The bulk modulus and shear modulus of crystals that contain bismuth

Here I collect 13 crystals that contain bismuth together with their bulk modulus and shear modulus. All values come from my own PET-OMAD-S calculations in UPET 0.3.1.

| crystal | structure | bulk modulus (GPa) | shear modulus (GPa) |
|---|---|---|---|
| CaMg2BiAs | P3m1 | 42 | 26.9 |
| NaV2BiO7 | C2 | 44 | 20.6 |
| CaAuBi | half-Heusler | 54 | 28.3 |
| NaBiSe2 | R-3m | 36 | 21.4 |
| GePbBi2Te5 | P1 | 29 | 15.7 |
| AlGa3Bi2As2 | Cmm2 | 50 | 24.7 |
| AlGaBiAs | Pmm2 | 51 | 25.4 |
| BiPO4 | I4_1/a | 143 | 37.1 |
| NaBi2 | cubic Laves | 34 | 8.1 |
| InPd2Bi | Pmn2_1 | 105 | 28.6 |
| K2AuBi | Cmcm | 16 | 6.7 |
| AlInBiAs | Pmm2 | 47 | 19.4 |
| Li4Mg4BiAs3 | P-43m | 43 | 29.5 |

Where the bulk modulus is higher, the shear modulus is mostly higher as well. I would point to AlGaBiAs and Li4Mg4BiAs3 as a case that goes against this. Although AlGaBiAs has the higher bulk modulus (51 GPa, compared with 43 GPa), its shear modulus (25.4 GPa) is lower than that of Li4Mg4BiAs3 (29.5 GPa). AlInBiAs and CaMg2BiAs break the tendency too. I get a higher bulk modulus for AlInBiAs (47 GPa, compared with 42 GPa for CaMg2BiAs), but the shear modulus of AlInBiAs is lower, at 19.4 GPa compared with 26.9 GPa.